# Films that contain germanium: ionisation energy, band gap and electron affinity

The numbers in this table are calculated, not measured: ionisation energy, band gap and electron affinity for 12 films that contain germanium, from PBEsol runs in SIESTA 5.4.2. All geometries had been relaxed with PBE before this step.

\begin{tabular}{lrrrrr}
\hline
crystal & crystal structure & film & ionisation energy (eV) & band gap (eV) & electron affinity (eV) \\
\hline
Al4GeO8(001) & C2/m & 22.9 Å & 6.706 & 1.781 & 4.92 \\
Ag2GeS3(010) & Cmc2\_1 & 10.6 Å & 5.585 & 1.014 & 4.57 \\
BeGeAs2(11-20) & R3m & 3.9 Å & 5.407 & 1.046 & 4.36 \\
Ge4Se5S3(100) & C2 & 10.2 Å & 5.576 & 1.258 & 4.32 \\
MgGeP2(110) & I-42d & 8.2 Å & 5.243 & 0.964 & 4.28 \\
GeSn2Te2Se(11-20) & P3m1 & 6.5 Å & 4.735 & 0.606 & 4.13 \\
Ge2SnTe2Se(11-20) & P3m1 & 4.2 Å & 4.816 & 0.866 & 3.95 \\
Ge2BiSbTe5(010) & Cm & 6.2 Å & 4.679 & 0.824 & 3.86 \\
Si3Ge(100) & C2 & 10.1 Å, H-capped & 4.184 & 0.331 & 3.85 \\
SiGe(010) & Imm2 & 17.8 Å, H-capped & 4.366 & 0.843 & 3.52 \\
Si2GeSn(11-20) & R3m & 8.2 Å, H-capped & 4.549 & 1.118 & 3.43 \\
SiGeSn(010) & Cm & 8.4 Å, H-capped & 4.591 & 1.198 & 3.39 \\
\hline
\end{tabular}

In most cases the crystal with the larger electron affinity also has the higher ionisation energy. Not every pair follows it. For Si3Ge(100) the electron affinity is 3.85 eV and for SiGeSn(010) it is 3.39 eV, but the ionisation energy of Si3Ge(100) (4.184 eV) is lower than that of SiGeSn(010) (4.591 eV). Splitting the table: the 4 crystals that contain silicon average 4.423 eV in ionisation energy, the rest 5.343 eV. The ionisation energy of Al4GeO8(001) is highest in the table at 6.706 eV, while that of Si3Ge(100) is lowest at 4.184 eV.